For this comparison I took 7 silver-doped crystals and calculated their distance to the site's neighbours, change in volume per atom and density of states near the Fermi level with PBEsol, using VASP 6.6.1.

| crystal | crystal structure | defect | mean distance to neighbours (Å) | change in volume (%) | DOS within 0.4 eV of the Fermi level (states/eV per atom) |
|---|---|---|---|---|---|
| PdPtSi | I-4m2 | Ag-doped, cell of 24 atoms | 2.5352 | 0.898 | 0.43 |
| Pd2Si | P-62m | Ag-doped, cell of 27 atoms | 2.5261 | 0.652 | 0.17 |
| Al2Pt | antifluorite | Ag-doped, cell of 24 atoms | 2.6257 | 0.878 | 0.38 |
| Li3Pb | Fm-3m | Ag-doped, cell of 32 atoms | 2.8325 | -0.989 | 0.30 |
| Cs4Au7Sn2 | R-3m | Ag-doped, cell of 26 atoms | 2.7719 | 0.341 | 0.26 |
| MgCd3 | P6_3/mmc | Ag-doped, cell of 24 atoms | 3.0228 | -1.647 | 0.28 |
| LiMg2 | P-3m1 | Ag-doped, cell of 24 atoms | 3.0867 | -2.688 | 0.44 |

The distance to the site's neighbours and the change in volume per atom largely move against each other: the larger the one, the smaller the other, as a rule. Ag-doped PdPtSi and Ag-doped Pd2Si break the pattern. With 2.5352 Å, Ag-doped PdPtSi has the larger distance to the site's neighbours (against 2.5261 Å for Ag-doped Pd2Si), while its change in volume per atom of 0.898 % is larger than the 0.652 % of Ag-doped Pd2Si. Of all the crystals in the table, Ag-doped LiMg2 has the largest distance to the site's neighbours, 3.0867 Å. The smallest distance to the site's neighbours, 2.5261 Å, belongs to Ag-doped Pd2Si.